Calculated values of the substitution energy, distance to the site's neighbours and change in volume per atom are reported for 6 point defects in crystals that contain manganese. All calculations were performed with MACE at the MACE-MPA-0 level.

```
crystal   crystal structure                      defect  substitution energy (eV)  mean distance to neighbours (Å)  change in volume (%)
BaMn2As2             I4/mmm  La-doped, cell of 25 atoms                     −0.40                             3.64                  −2.3
MnBi2Se4               C2/m  Sn-doped, cell of 28 atoms                     −0.28                             3.19                  −0.2
MnAl2Si            P6_3/mmc  Zn-doped, cell of 32 atoms                      0.42                             2.63                   0.0
MnCo2Sn             Heusler  Fe-doped, cell of 32 atoms                      0.46                             2.59                   0.1
MnZn2Te3               Imm2   I-doped, cell of 36 atoms                     −0.03                             2.94                   0.7
Sr3MnN3              P6_3/m   B-doped, cell of 28 atoms                      2.98                             1.82                   1.8
```

The upper end of the distance to the site's neighbours range is occupied by La-doped BaMn2As2 (3.64 Å) and the lower end by B-doped Sr3MnN3 (1.82 Å). Sorting by substitution energy yields precisely the reverse of the order obtained by sorting by distance to the site's neighbours.